**Calculated density and shear modulus of crystals of two elements**

MACE-MPA-0 calculations in MACE 0.3.16 give the density and shear modulus of the 10 crystals of two elements listed here.

| crystal | density (g/cm³) | shear modulus (GPa) |
|---|---|---|
| Mg7Nb (Fm-3m) | 2.555 | 21.9 |
| LaAl6 (P4/nbm) | 3.494 | 23.6 |
| Al5Ni2 (R-3m) | 4.214 | 37.0 |
| AlSb (Pa-3) | 4.445 | 22.8 |
| Al4Rh (I4/m) | 4.705 | 33.7 |
| MgRh (CsCl type) | 6.861 | 57.2 |
| In2O3 (Pbcn) | 7.198 | 66.9 |
| Fe3As (Cu3Au type) | 8.284 | 37.3 |
| Co5Rh (Pmm2) | 9.479 | 96.7 |
| ZrPt8 (I4/mmm) | 18.913 | 74.2 |

The shear modulus mostly rises with the density: a higher density tends to mean a higher shear modulus. Compare AlSb with LaAl6: density 4.445 g/cm³ against 3.494 g/cm³, shear modulus 22.8 GPa against 23.6 GPa. The density of AlSb is higher, and still its shear modulus is lower.